Below are the minimum direct gaps of 11 crystals of space group R3m. These were computed, not measured. We used rSCAN as run in VASP. Before these calculations, the structures were relaxed with rev-vdW-DF2. The mean atomic mass in the table followed directly from each formula.

| crystal | mean atomic mass (u) | minimum direct gap (eV) |
|---|---|---|
| MgSn7O8 | 61 | 1.12 |
| GeSb2Se4 | 90 | 0.39 |
| GeSb2Te2S2 | 91 | 0.26 |
| GeBiSbSe4 | 103 | 0.49 |
| GeSb2Te2Se2 | 104 | 0.53 |
| ScGeSbTe4 | 107 | 0.26 |
| Ge2BiSbTe5 | 124 | 0.29 |
| GeBiSbTe4 | 131 | 0.46 |
| BiSbTe2Se | 133 | 0.51 |
| Ge2Bi2Te5 | 133 | 0.40 |
| GeBi2Te4 | 143 | 0.42 |

The mean minimum direct gap was 0.39 eV for the 8 crystals that contain tellurium. It was 0.67 eV for all other crystals. No clear pattern connected minimum direct gap with mean atomic mass among these crystals.